This table gives calculated lattice parameter a and density for 9 crystals with the rock-salt structure that contain oxygen. The calculations used CHGNet 0.3.0 and were run in the chgnet package. As a quantity determined by the formula, the mean atomic mass is not among the calculated results.

| crystal | mean atomic mass (u) | a (Å) | density (g/cm³) |
|---|---|---|---|
| FeO | 35.92 | 4.394 | 5.62 |
| CaO | 28.04 | 4.851 | 3.26 |
| MgO | 20.15 | 4.257 | 3.47 |
| SnO | 67.35 | 5.118 | 6.67 |
| SrO | 51.81 | 5.205 | 4.88 |
| CuO | 39.77 | 4.233 | 6.97 |
| HgO | 108.29 | 4.940 | 11.93 |
| CdO | 64.20 | 4.779 | 7.81 |
| ZnO | 40.69 | 4.331 | 6.65 |

A higher density tends to go with a higher mean atomic mass, although the relation is not strict. The tendency does not hold for CuO and SrO: CuO has the higher density of the two, 6.97 g/cm³ against 4.88 g/cm³, but its mean atomic mass, 39.77 u, is lower than that of SrO, 51.81 u.

Because density is mean atomic mass divided by volume per atom, heavier atoms can be outweighed by a larger volume. This is the case for SrO, whose atoms take up 17.6 Å³ each against 9.5 Å³ in CuO, making it the less dense crystal. Along ZnO 6.65 g/cm³, CdO 7.81 g/cm³, HgO 11.93 g/cm³, where a single element is exchanged for the one below it in the periodic table, every step brings an increase in density. The highest density belongs to HgO (11.93 g/cm³), the lowest to CaO (3.26 g/cm³).